Calculated densities of states near the Fermi level of crystals that contain silver

The table lists the densities of states near the Fermi level of 12 crystals that contain silver, as calculated with r2SCAN in the unnamed code. Relaxation of the crystal structures was carried out earlier with PBE. It should be kept in mind that the mean atomic mass is given by the formula alone.

| crystal | structure | mean atomic mass (u) | DOS within 0.2 eV of the Fermi level (states/eV per atom) |
|---|---|---|---|
| SrZrGa2Ag2 | Imm2 | 89 | 0.63 |
| CaAg4Bi2 | R-3m | 127 | 0.15 |
| CuAg5Sn2 | Pmm2 | 105 | 0.28 |
| Co2CuAg | P4mm | 72 | 0.68 |
| Li4CuAgBi2 | R3m | 77 | 0.02 |
| Ag3AuSn4 | C2/m | 124 | 0.37 |
| FeAgSnSb | Pmn2_1 | 101 | 0.54 |
| AgAuPdSn | R-3m | 132 | 0.32 |
| InAg2Sn | P-6m2 | 112 | 0.38 |
| Cu3Ag3Sn2 | R-3m | 94 | 0.23 |
| CoAgPdPt | Pmmm | 117 | 0.70 |
| CaAg4Sb2 | R-3m | 102 | 0.13 |

Of all entries, CoAgPdPt has the highest density of states near the Fermi level, at 0.70 states/eV per atom, while Li4CuAgBi2 has the lowest, at 0.02 states/eV per atom. The values show no evident connection between the mean atomic mass and the density of states near the Fermi level. Although FeAgSnSb and CaAg4Sb2 have almost equal mean atomic masses (101 u and 102 u), their densities of states near the Fermi level are clearly different, at 0.54 states/eV per atom and 0.13 states/eV per atom.